For 12 films that contain oxygen, minimum direct gap and surface energy were calculated with PBE, using Quantum ESPRESSO 7.5. The results are tabulated below.

```
crystal          crystal structure    film  minimum direct gap (eV)  surface energy (J/m²)
RbClO3(11-20)                  R3m   9.1 Å                     5.21                    0.1
Li2O(111)             antifluorite   5.3 Å                     2.85                    0.5
AlGaO3(10-11)                  R-3  16.3 Å                     2.56                    1.7
TiO2(101)                   rutile  10.0 Å                     2.15                    0.9
ZnWO4(001)                    P2/c   5.0 Å                     3.88                    0.4
Ba2TaBiO6(010)                C2/m   6.1 Å                     2.95                    0.5
MgO(110)                 rock salt  16.5 Å                     2.13                    2.1
SnSiO4(110)               I4_1/amd  11.6 Å                     1.76                    0.9
La2LuYO6(11-20)               P3m1   7.6 Å                     2.78                    0.9
HfO2(010)                   Pca2_1   5.1 Å                     3.64                    1.6
Mg3ZnO4(100)                I4/mmm   8.5 Å                     2.75                    0.8
Lu2O3(0001)                  P-3m1  11.5 Å                     4.01                    0.8
```

Crystals with a higher surface energy mostly have a smaller minimum direct gap. An exception: HfO2(010) has a higher surface energy than Mg3ZnO4(100) (1.6 J/m², 0.8 J/m²), while its minimum direct gap of 3.64 eV is larger than the 2.75 eV of Mg3ZnO4(100).